**The mean nearest-neighbour distance and band gap of films that contain indium**

For 16 films that contain indium, the mean nearest-neighbour distance and band gap were calculated with PBE in VASP 6.6.1. The values are collected in the following table.

```
crystal           crystal structure                     film  mean nearest-neighbour distance (Å)  band gap (eV)
AlInBiSb(11-20)                 R3m                    4.6 Å                                 2.74          1.003
GaInP2(11-20)                  P3m1                    8.1 Å                                 2.41          1.661
InAs(001)                 rock salt                   11.5 Å                                 2.81          0.000
GaIn2As3(11-20)                P3m1                    4.3 Å                                 2.53          1.501
InAg(100)                         –  12 Å, In at the surface                                 2.97          0.000
InP(110)                zinc blende                    8.4 Å                                 2.55          1.218
InCu3O2(100)                     P2                    4.6 Å                                 1.92          0.875
InCuSe2(11-20)                  R3m                    8.3 Å                                 2.46          0.268
Al3InCu2(110)                  Fmm2                    6.6 Å                                 2.57          0.000
In3NiAg(11-20)                 P3m1                    4.6 Å                                 2.72          0.000
GaInSb2(010)                     Cm                    5.8 Å                                 2.94          0.000
Al2InSb3(11-20)                P3m1                    6.7 Å                                 2.72          0.174
In2Ni2AuSb2(001)                  –  10 Å, Au at the surface                                 2.64          0.000
Mg5In(10-10)                  P-62m                   19.2 Å                                 3.14          0.000
In5Ag2(001)                       –  13 Å, Ag at the surface                                 2.97          0.000
MgInPd2(110)                      –   9 Å, In at the surface                                 2.73          0.000
```

The band gap and the mean nearest-neighbour distance tend to move in opposite directions: where the band gap is larger, the mean nearest-neighbour distance is mostly smaller. AlInBiSb(11-20) and Al3InCu2(110) run against this tendency. AlInBiSb(11-20) has the larger band gap of the two (1.003 eV and 0.000 eV), while its mean nearest-neighbour distance is larger (2.74 Å and 2.57 Å).